Below are 8 crystals of space group C2/m that contain nitrogen. Their band gaps were calculated with AM05. The program was SIESTA 5.4.2. The atomic positions and cells had already been relaxed with PBEsol. The mean atomic mass comes from the formula alone. No calculation was needed for it.

```
crystal	band gap (eV)	mean atomic mass (u)
ScAl6GaN8	2.528	24.29
Sc3Ga2N5	1.038	34.43
SiGe3Sn2N8	0.905	42.53
Hf5Ti3N8	0.000	71.76
GaAl3N4	2.905	25.84
HfTi5N6	0.000	41.82
Y2Sc3N5	0.000	38.27
Sc3Al2N5	0.452	25.89
```

Compare the band gap with the mean atomic mass. Where the band gap is larger, the mean atomic mass tends to be lower. Not every pair follows the trend. For SiGe3Sn2N8, the band gap is 0.905 eV and the mean atomic mass is 42.53 u. For Y2Sc3N5, they are 0.000 eV and 38.27 u. So SiGe3Sn2N8 has the larger band gap but the higher mean atomic mass. Split the table into two groups. The 3 crystals that contain gallium have a mean band gap of 2.157 eV. The rest have a mean of 0.271 eV.